For 7 crystals of space group R-3m that contain bromine, the table gives the formation energy and band gap as calculated with LDA in GPAW. The mean atomic mass is not a calculated result. It follows from the formula.

```
crystal       formation energy (eV/atom)  mean atomic mass (u)  band gap (eV)
Zr2HfWBr12                        −1.193                  94.0            0.0
Cs2Cd2I3Br3                       −1.376                 111.1            0.0
Na2BrCl                           −1.891                  40.3            4.2
Li4BrN                            −0.971                  20.3            1.6
Ca2AsBr                           −1.725                  58.7            1.1
K2BrCl                            −2.071                  48.4            4.5
Cs2Cd2Br3Cl3                      −1.598                  83.7            0.9
```

The table shows a tendency for mean atomic mass to fall where band gap rises. Compare K2BrCl with Li4BrN: K2BrCl has the larger band gap, 4.5 eV against 1.6 eV, while its mean atomic mass of 48.4 u is higher than the 20.3 u of Li4BrN. The 3 crystals that contain chlorine have a mean band gap of 3.2 eV, the others one of 0.7 eV.